Below are the density and volume per atom of 6 crystals of the CsCl type that contain tellurium. These were computed, not measured. We used PBEsol as run in VASP. The mean atomic mass came from the formula alone, not from the calculations.

```json
[
  {"crystal": "PbTe", "density (g/cm³)": 9.27, "volume per atom (Å³)": 29.99, "mean atomic mass (u)": 167},
  {"crystal": "SnTe", "density (g/cm³)": 7.54, "volume per atom (Å³)": 27.11, "mean atomic mass (u)": 123},
  {"crystal": "CdTe", "density (g/cm³)": 7.83, "volume per atom (Å³)": 25.45, "mean atomic mass (u)": 120},
  {"crystal": "NbTe", "density (g/cm³)": 9.44, "volume per atom (Å³)": 19.39, "mean atomic mass (u)": 110},
  {"crystal": "TiTe", "density (g/cm³)": 7.55, "volume per atom (Å³)": 19.30, "mean atomic mass (u)": 88},
  {"crystal": "RhTe", "density (g/cm³)": 10.61, "volume per atom (Å³)": 18.04, "mean atomic mass (u)": 115}
]
```

The largest volume per atom belonged to PbTe. It came to 29.99 Å³. The smallest belonged to RhTe, at 18.04 Å³. Mean atomic mass and volume per atom tended to rise together. A higher mean atomic mass usually came with a larger volume per atom. An exception appeared with RhTe. Its mean atomic mass of 115 u exceeded the 110 u of NbTe. Its volume per atom of 18.04 Å³ was nonetheless smaller than that of NbTe, which was 19.39 Å³.